The minimum direct gap and elastic constant C12 of crystals of two elements

Here we summarize PBEsol calculations in the unnamed plane-wave code of the minimum direct gap and elastic constant C12 for 12 crystals of two elements.

| crystal | minimum direct gap (eV) | C12 (GPa) |
|---|---|---|
| GeO2 (P4_12_12) | 3.4 | 2 |
| La2Se3 (P-3m1) | 1.7 | 55 |
| BaF2 (P-62m) | 6.4 | 58 |
| Zr3N4 (I-43d) | 1.6 | 111 |
| NbO2 (I4_1/a) | 0.5 | 112 |
| Cu2O (Pn-3m) | 0.6 | 125 |
| Lu2O3 (P-4m2) | 1.1 | 126 |
| Hf3N4 (I-43d) | 1.9 | 132 |
| Ge3N4 (I-43d) | 1.9 | 152 |
| Sc2O3 (P-3m1) | 3.9 | 173 |
| RuSi (P2_13) | 0.3 | 180 |
| ZrO2 (P4_2/mnm) | 3.6 | 183 |

The elastic constant C12 spans from 2 GPa for GeO2 to 183 GPa for ZrO2. Sorting the crystals by elastic constant C12 does not put them in any recognizable order of minimum direct gap. With almost equal elastic constant C12 (180 GPa for RuSi, 183 GPa for ZrO2), these two still differ clearly in minimum direct gap: 0.3 eV against 3.6 eV.